The effective electron mass and band gap of 10 crystals that contain chlorine in this table come from LDA calculations in GPAW 26.7.0. The structures used here are PBE+D3(BJ) relaxations. Mean atomic mass is fixed by the formula, so it is not a result of these calculations.

| crystal | electron mass (mₑ) | band gap (eV) | mean atomic mass (u) |
|---|---|---|---|
| YTaBr2Cl6 (P1) | 2.01 | 1.519 | 64 |
| LuScCl2O2 (P4mm) | 1.79 | 3.828 | 54 |
| ZrTiN2Cl2 (P2/m) | 1.31 | 0.921 | 40 |
| ZrHfP2Cl2 (Pm) | 0.94 | 1.641 | 67 |
| LiAlNCl (R3m) | 0.79 | 4.139 | 21 |
| MgCl2 (Ibam) | 0.63 | 4.520 | 32 |
| TiHgCl2O2 (Pmm2) | 0.63 | 1.744 | 59 |
| CdCl2 (Ibam) | 0.48 | 2.787 | 61 |
| BeCl2 (Ibam) | 0.37 | 6.178 | 27 |
| In2BrClO2 (Pmm2) | 0.27 | 1.871 | 63 |

BeCl2 has the largest band gap in the table, 6.178 eV, and ZrTiN2Cl2 the smallest, 0.921 eV. The mean atomic mass and the band gap tend to move in opposite directions: a higher mean atomic mass mostly comes with a smaller band gap. An exception: In2BrClO2 has a higher mean atomic mass than ZrTiN2Cl2 (63 u against 40 u), while its band gap is larger (1.871 eV against 0.921 eV).